### Calculated density, bulk modulus and Young's modulus of crystals of space group P-3m1

Listed below are the density, bulk modulus and Young's modulus of 11 crystals of space group P-3m1. All values are calculated, with MACE-MPA-0 as the method and MACE 0.3.16 as the program.

| crystal | density (g/cm³) | bulk modulus (GPa) | Young's modulus (GPa) |
|---|---|---|---|
| MnAlIn2O6 | 5.8 | 169 | 178.51 |
| Al3NiCu2 | 5.8 | 142 | 115.41 |
| ZnAg2SnO4 | 6.6 | 96 | 51.88 |
| GdMn2Sb2 | 6.9 | 48 | 46.21 |
| Nb2SiN3 | 7.0 | 290 | 353.61 |
| LuY | 7.2 | 50 | 59.63 |
| Ba3Ta2PbO9 | 7.6 | 110 | 125.45 |
| FeCo3 | 8.5 | 150 | 132.00 |
| GaAu2BiO4 | 9.9 | 97 | 52.76 |
| HfMo2N3 | 10.6 | 306 | 368.64 |
| Hf5NbC2N4 | 12.6 | 280 | 385.85 |

Where the Young's modulus is higher, the bulk modulus is usually higher too. The comparison of LuY with ZnAg2SnO4 runs against this tendency. Although the Young's modulus of LuY is higher, at 59.63 GPa compared with 51.88 GPa, its bulk modulus of 50 GPa is lower than the 96 GPa of ZnAg2SnO4. Among all entries, the bulk modulus is highest for HfMo2N3, with 306 GPa, and lowest for GdMn2Sb2, with 48 GPa. Taking separately the 3 crystals that contain nitrogen, one obtains a mean bulk modulus of 292 GPa. The other crystals give a mean of 108 GPa.